### Table of calculated minimum direct gaps: crystals of three elements

The table lists the minimum direct gaps of 9 crystals of three elements, calculated with evGW0@r2SCAN in VASP 6.6.1. A relaxation with r2SCAN+D3(BJ) precedes these calculations and supplies the crystal structures. Unlike the other columns, the mean atomic mass requires no calculation beyond the formula.

```
crystal          minimum direct gap (eV)  mean atomic mass (u)
AlPS4 (I222)                       4.935                    31
InPS4 (I222)                       4.119                    46
H10C15O2 (P-1)                     3.789                     8
Al2TeSe (P-3m1)                    2.727                    65
Al2TeSe (P3m1)                     2.675                    65
Sn4TeS7 (P3m1)                     1.810                    69
Ga2TeSe (P-3m1)                    1.669                    87
Ga2TeSe (P3m1)                     1.566                    87
In2TeSe (P-3m1)                    1.105                   109
```

Ranking the crystals by minimum direct gap and by mean atomic mass gives broadly opposite orders, with a larger minimum direct gap usually meaning a lower mean atomic mass. Counter to this tendency, the mean atomic mass of AlPS4 (31 u) is higher than that of H10C15O2 (8 u), even though the minimum direct gap of AlPS4 is larger (4.935 eV vs 3.789 eV).